# Maximum atomic spin moment and substitution energy of point defects in crystals that contain calcium

Calculations with r2SCAN in VASP 6.6.1 gave maximum atomic spin moment and substitution energy for 7 point defects in crystals that contain calcium. The results are listed below.

| crystal | crystal structure | defect | max. spin moment of an atom (μB) | substitution energy (eV) |
|---|---|---|---|---|
| CaMoO4 | I4_1/a | Ta-doped, cell of 48 atoms | 0.131 | 0.056 |
| CaCN2 | R-3m | B-doped, cell of 32 atoms | 0.265 | 1.123 |
| CaSe | rock salt | As-doped, cell of 32 atoms | 0.281 | 3.274 |
| CaO | rock salt | As-doped, cell of 32 atoms | 0.338 | 8.247 |
| Ca2SnO4 | Pbam | Au-doped, cell of 28 atoms | 0.342 | 5.854 |
| CaCdC2O6 | R-3 | Ag-doped, cell of 40 atoms | 0.403 | 7.928 |
| Ca2Br3Cl | Pm | Cu-doped, cell of 24 atoms | 0.527 | 6.357 |

A higher substitution energy mostly goes with a larger maximum atomic spin moment. Compare As-doped CaO and Cu-doped Ca2Br3Cl. For As-doped CaO, the substitution energy is 8.247 eV, for Cu-doped Ca2Br3Cl it is 6.357 eV. So the substitution energy of As-doped CaO is higher. But the maximum atomic spin moment of As-doped CaO, 0.338 μB, is smaller than that of Cu-doped Ca2Br3Cl, 0.527 μB. As-doped CaO has the highest substitution energy in the table, 8.247 eV. The lowest substitution energy belongs to Ta-doped CaMoO4, with 0.056 eV. Defect energies are given for neutral defects. Atoms are exchanged with the pure elements.